Density of states near the Fermi level and work function for films with (311) faces

These are my PBEsol results from SIESTA for 6 films with (311) faces, listing the density of states near the Fermi level and work function of each. For the structures I used r2SCAN relaxations done in advance, with a different method from the one used here.

| crystal | crystal structure | film | DOS within 0.2 eV of the Fermi level (states/eV per atom) | work function (eV) |
|---|---|---|---|---|
| InPt3(311) | Cu3Au type | 3.6 Å | 0.83 | 4.718 |
| Pt(311) | fcc | 4.7 Å | 1.50 | 5.854 |
| Al2Pt(311) | antifluorite | 14.2 Å | 0.43 | 4.187 |
| GaFe3(311) | Cu3Au type | 5.4 Å | 0.90 | 4.105 |
| NiSi2(311) | fluorite | 19.5 Å | 0.26 | 4.787 |
| Cu3Pt(311) | Cu3Au type | 4.4 Å | 0.38 | 4.912 |

In this set, the density of states near the Fermi level and the work function don't seem to be connected in any obvious way. Pt(311) has the largest work function in the table at 5.854 eV, and GaFe3(311) has the smallest work function at 4.105 eV.